The table lists the maximum atomic spin moments of 6 crystals that contain sodium, which I calculated with LDA in Quantum ESPRESSO. All structures come from an earlier relaxation with PBEsol. The mean atomic mass is taken from the formula and is not an output of the calculations.

```
crystal     structure  max. spin moment of an atom (μB)  mean atomic mass (u)
NaMo2O4        spinel                               0.7                    40
Na2FeO3        Cmc2_1                               2.3                    25
Cs2NaFeF6       Fm-3m                               3.9                    46
Na2MnF4        I4/mmm                               4.0                    25
NaLiMn2Cl6         R3                               4.3                    35
NaMnCl3           R-3                               4.3                    37
```

The 3 crystals that contain manganese have a mean maximum atomic spin moment of 4.2 μB, the others one of 2.3 μB. There is no clear pattern connecting the maximum atomic spin moment with the mean atomic mass in these data.